Band gap, density and volume per atom of crystals of space group P3: calculated values

The following table covers 10 crystals of space group P3. The band gap, density and volume per atom given there were calculated in VASP with r2SCAN.

```
crystal          band gap (eV)  density (g/cm³)  volume per atom (Å³)
Si2GeSnSe8                 0.2             3.28                 37.14
Ta2Nb3VN6                  0.0             9.67                 11.10
Si3SnO8                    4.2             2.62                 17.48
ZrSi3O8                    5.7             2.28                 18.39
Si2GeSnTe8                 0.0             3.53                 49.69
Ta3Nb2VN6                  0.0            10.77                 11.09
V2WN3                      0.0             9.25                  9.80
Sc3Al3GaIn4BN12            1.7             5.06                 12.63
TiSi3O8                    4.8             2.07                 17.40
Ta2NbN3                    0.0            12.03                 11.43
```

Averaged over the 3 crystals that contain oxygen, the band gap is 4.9 eV. For the remaining crystals it is 0.3 eV. The band gap and the density tend to move in opposite directions: crystals with a larger band gap mostly show a lower density. An exception can be seen in ZrSi3O8, whose band gap (5.7 eV) is larger than that of TiSi3O8 (4.8 eV), while its density (2.28 g/cm³) is higher than that of TiSi3O8 (2.07 g/cm³).